All distance to the site's neighbours, substitution energy and change in volume per atom values for the 8 point defects in crystals that contain sulfur below were calculated in SevenNet at the SevenNet-0 level.

| crystal | crystal structure | defect | mean distance to neighbours (Å) | substitution energy (eV) | change in volume (%) |
|---|---|---|---|---|---|
| CdAg2SnSe2S2 | Fmm2 | O-doped, cell of 32 atoms | 2.3156 | -0.6 | -2.19 |
| Mg2ZnCdS4 | I-42m | Cu-doped, +1.2% biaxial strain in the (001) plane, cell of 32 atoms | 2.3516 | 1.6 | -0.44 |
| Cd3TeSeS | P3m1 | Sb-doped, cell of 24 atoms | 2.7600 | 0.9 | 0.24 |
| Pb3SeS2 | P-1 | As-doped, cell of 36 atoms | 3.0268 | 1.2 | 0.52 |
| PtS | P4_2/mmc | Cl-doped, −0.75% biaxial strain in the (001) plane, cell of 32 atoms | 2.5408 | 0.9 | 0.70 |
| Zn6TeSeS4 | R3 | Al-doped, cell of 24 atoms | 2.3824 | -0.2 | 0.99 |
| Mg2SnPb3S6 | P3m1 | Cl-doped, cell of 36 atoms | 3.1166 | -0.7 | 1.16 |
| ZnS | P6_3mc | Ge-doped, cell of 32 atoms | 2.5456 | 2.0 | 1.67 |

Within this set, knowing the change in volume per atom of a crystal says little about its substitution energy. The substitution energy is highest for Ge-doped ZnS, at 2.0 eV, and lowest for Cl-doped Mg2SnPb3S6, at -0.7 eV. The energies listed are for neutral defects, where atoms are exchanged with the pure elements.